## Computed bulk modulus and volume per atom for crystals that contain silver

Listed below are 9 crystals that contain silver together with their bulk modulus and volume per atom. These values were obtained from MACE-MPA-0 calculations in MACE.

```
crystal              bulk modulus (GPa)  volume per atom (Å³)
NaTa2AgO6 (R3)                   135.59                  12.4
CoAgRu2 (P6/mmm)                 131.07                  17.0
TaAg2SbO6 (R-3)                  158.14                  12.5
MnAgAsS3 (Cc)                     35.60                  22.3
MgAg (R-3m)                       56.34                  19.0
La2Al4Ag3Pd3 (Amm2)               84.12                  19.7
ScAgSi (P-62m)                    98.52                  18.0
InAg5 (P-62m)                     70.13                  18.7
KNa2AgO2 (I4mm)                   33.94                  19.2
```

The bulk modulus tends to decrease as the volume per atom increases. Crystals whose volume per atom is larger mostly show a lower bulk modulus. This does not hold for La2Al4Ag3Pd3 and MgAg. The volume per atom is 19.7 Å³ for La2Al4Ag3Pd3 and 19.0 Å³ for MgAg, whereas the bulk modulus is 84.12 GPa for La2Al4Ag3Pd3 and 56.34 GPa for MgAg, so that the bulk modulus of La2Al4Ag3Pd3 is higher. Of the crystals in the table, TaAg2SbO6 has the highest bulk modulus, at 158.14 GPa, and KNa2AgO2 has the lowest, at 33.94 GPa.